## Computed work function and surface energy of selected films that contain tin

The following values of the work function and surface energy refer to 8 films that contain tin and were obtained from LDA calculations performed with Quantum ESPRESSO.

\begin{tabular}{lrrrr}
\hline
crystal & crystal structure & film & work function (eV) & surface energy (J/m²) \\
\hline
CoSn(10-10) & P6/mmm & 14.9 Å & 4.60 & 1.790 \\
CuSn(10-10) & NiAs type & 14.1 Å & 4.60 & 1.062 \\
In2CuIrSn2(11-20) & R-3m & 9.0 Å & 4.59 & 0.961 \\
ZrHfNi2Sn2(11-20) & R3m & 6.4 Å & 4.51 & 2.240 \\
SnPbSb2(11-20) & R3m & 4.1 Å & 4.22 & 0.397 \\
YSn3(111) & Cu3Au type & 13.3 Å & 4.04 & 0.587 \\
Mg3Sn(0001) & P6\_3/mmc & 5.1 Å & 3.97 & 0.619 \\
CaSn(010) & Cmcm & 5.6 Å & 2.73 & 0.511 \\
\hline
\end{tabular}

Taken as a whole, the data suggest that a higher surface energy is usually accompanied by a larger work function. An exception is ZrHfNi2Sn2(11-20) compared with CuSn(10-10): its surface energy is higher, 2.240 J/m² against 1.062 J/m², yet its work function, 4.51 eV, is smaller than the 4.60 eV of CuSn(10-10). The surface energy ranges from 0.397 J/m² for SnPbSb2(11-20) to 2.240 J/m² for ZrHfNi2Sn2(11-20).